The table lists the maximum atomic spin moment and surface energy of 8 films that contain iron, calculated with LDA in SIESTA 5.4.2.

```
crystal       crystal structure    film  max. spin moment of an atom (μB)  surface energy (J/m²)
Fe2B(101)                I4/mcm   6.3 Å                             2.369                  3.648
FeNi(100)                  Pmmn   6.3 Å                             2.921                  3.350
MnFe(110)             CsCl type   5.9 Å                             1.539                  3.620
Fe4Co(001)               I4/mmm  21.1 Å                             2.898                  3.648
FeCoNi(010)                Imm2   5.2 Å                             2.861                  3.430
FeNi4(001)                 Immm   6.1 Å                             2.514                  3.431
Fe2PdPt(110)               Pmmm   8.7 Å                             2.942                  2.430
FeNiPd(010)                Imm2   7.0 Å                             3.112                  2.918
```

The maximum atomic spin moment ranges from 1.539 μB for MnFe(110) to 3.112 μB for FeNiPd(010). There is a general tendency for the maximum atomic spin moment to be smaller where the surface energy is higher.

Compare Fe4Co(001) (surface energy 3.648 J/m², maximum atomic spin moment 2.898 μB) with FeNi4(001) (surface energy 3.431 J/m², maximum atomic spin moment 2.514 μB). The surface energy is higher for Fe4Co(001), but the maximum atomic spin moment is larger, contrary to the tendency. Compare Fe2B(101) and MnFe(110). Their surface energies, 3.648 J/m² and 3.620 J/m², are close, while their maximum atomic spin moments, 2.369 μB and 1.539 μB, differ markedly.